The data cover 8 crystals that contain hafnium. Their band gaps were computed in GPAW at the PW91 level. These calculations start from structures relaxed with PBEsol. No calculation was needed for the mean atomic mass. The formula determines it.

| crystal | structure | mean atomic mass (u) | band gap (eV) |
|---|---|---|---|
| HfSiGeO6 | P2 | 41.69 | 4.551 |
| Zr2HfTiO8 | Cmm2 | 44.73 | 2.639 |
| HfSnO4 | R-3m | 60.20 | 2.383 |
| ZrHf2TiO8 | Pmm2 | 52.01 | 2.362 |
| ZrHfSiGeS2 | Pmm2 | 72.42 | 0.000 |
| HfCrCN | P3m1 | 64.13 | 0.000 |
| HfTiCrN3 | P3m1 | 53.40 | 0.000 |
| Hf2SiGeS2 | P-4m2 | 86.97 | 0.000 |

A mean band gap of 2.984 eV holds for the 4 crystals that contain oxygen. The remaining crystals give a mean of 0.000 eV. Crystals with a larger band gap mostly have a lower mean atomic mass. This is a tendency, and exceptions occur. Against the trend, the mean atomic mass of HfSnO4 is higher than that of ZrHf2TiO8, at 60.20 u against 52.01 u. This holds although the band gap of HfSnO4 is larger, at 2.383 eV against 2.362 eV.